## Computed ionisation energy, electron affinity and minimum direct gap for films that contain cadmium

The following table summarizes the ionisation energy, electron affinity and minimum direct gap calculated for 8 films that contain cadmium, where every calculation used RPBE in SIESTA. All calculations were carried out on structures that had been relaxed beforehand using PBE.

| crystal | crystal structure | film | ionisation energy (eV) | electron affinity (eV) | minimum direct gap (eV) |
|---|---|---|---|---|---|
| Ba3Cd2As4(010) | C2/m | 4.7 Å | 2.281 | 1.6 | 0.67 |
| Mg2ZnCdS4(11-20) | P3m1 | 4.0 Å | 6.216 | 2.9 | 3.39 |
| Mg3Cd3Te2SeS3(10-10) | P31m | 6.5 Å | 5.700 | 3.3 | 2.40 |
| Cd2HgSeS2(11-20) | P3m1 | 4.3 Å | 5.572 | 3.5 | 2.07 |
| Mg2Cd2TeSe3(11-20) | P3m1 | 11.0 Å | 5.687 | 3.7 | 1.97 |
| CdPbTe2(11-20) | R-3m | 9.0 Å | 4.621 | 3.8 | 1.30 |
| Cd5Se4S(11-20) | R3m | 6.5 Å | 5.624 | 3.8 | 1.78 |
| MgCdSe2(10-10) | P6_3mc | 11.2 Å | 5.657 | 4.3 | 1.39 |

The minimum direct gap and the ionisation energy tend to increase together, so that crystals whose minimum direct gap is larger mostly show a higher ionisation energy. For Cd2HgSeS2(11-20) and MgCdSe2(10-10) the tendency does not hold. With 2.07 eV, the minimum direct gap of Cd2HgSeS2(11-20) is larger than the 1.39 eV of MgCdSe2(10-10), yet its ionisation energy, 5.572 eV, is lower than 5.657 eV. The ionisation energy is highest for Mg2ZnCdS4(11-20) (6.216 eV) and lowest for Ba3Cd2As4(010) (2.281 eV).